### The distance to the site's neighbours and change in volume per atom of boron-doped crystals

Calculations with r2SCAN in VASP supplied the distance to the site's neighbours and change in volume per atom for the 18 boron-doped crystals listed here.

| crystal | crystal structure | defect | mean distance to neighbours (Å) | change in volume (%) |
|---|---|---|---|---|
| Sn3N4 | P6_3/m | B-doped, cell of 28 atoms | 1.63 | −9.6 |
| MoSi4C5 | P3m1 | B-doped, cell of 40 atoms | 1.76 | −1.6 |
| TiSiC2 | P3m1 | B-doped, cell of 36 atoms | 1.78 | −1.7 |
| SiO2 | P4_2/mnm | B-doped, cell of 24 atoms | 1.92 | 1.4 |
| Si5C3 | P-43m | B-doped, cell of 32 atoms | 1.92 | −3.5 |
| Si5SnC6 | P3m1 | B-doped, cell of 48 atoms | 1.95 | 0.9 |
| Si2Ge2SnC | P3m1 | B-doped, cell of 24 atoms | 1.97 | 0.8 |
| Al4C3 | R-3m | B-doped, −1.5% biaxial strain in the (0001) plane, cell of 28 atoms | 1.99 | 1.2 |
| NbSi2C3 | P3m1 | B-doped, cell of 24 atoms | 2.03 | 1.3 |
| Si7Sn | P-4m2 | B-doped, cell of 32 atoms | 2.10 | −2.8 |
| SiGe | P-6m2 | B-doped, cell of 36 atoms | 2.12 | −2.3 |
| Cr23C6 | Fm-3m | B-doped, cell of 29 atoms | 2.13 | 0.7 |
| Si4Ge7Sn | P3m1 | B-doped, cell of 36 atoms | 2.21 | −2.4 |
| TaNbC2 | P-3m1 | B-doped, cell of 32 atoms | 2.21 | 0.6 |
| Si2GeSn | R3m | B-doped, cell of 28 atoms | 2.23 | −3.0 |
| MgZrInC | P-6m2 | B-doped, cell of 32 atoms | 2.32 | 1.2 |
| ZrHfCN | R3m | B-doped, cell of 28 atoms | 2.32 | 0.8 |
| Zr2AlC | P6_3/mmc | B-doped, cell of 32 atoms | 2.34 | 0.9 |

The largest distance to the site's neighbours in the table belongs to B-doped Zr2AlC (2.34 Å), the smallest to B-doped Sn3N4 (1.63 Å). Knowing the distance to the site's neighbours of one of these crystals says little about its change in volume per atom.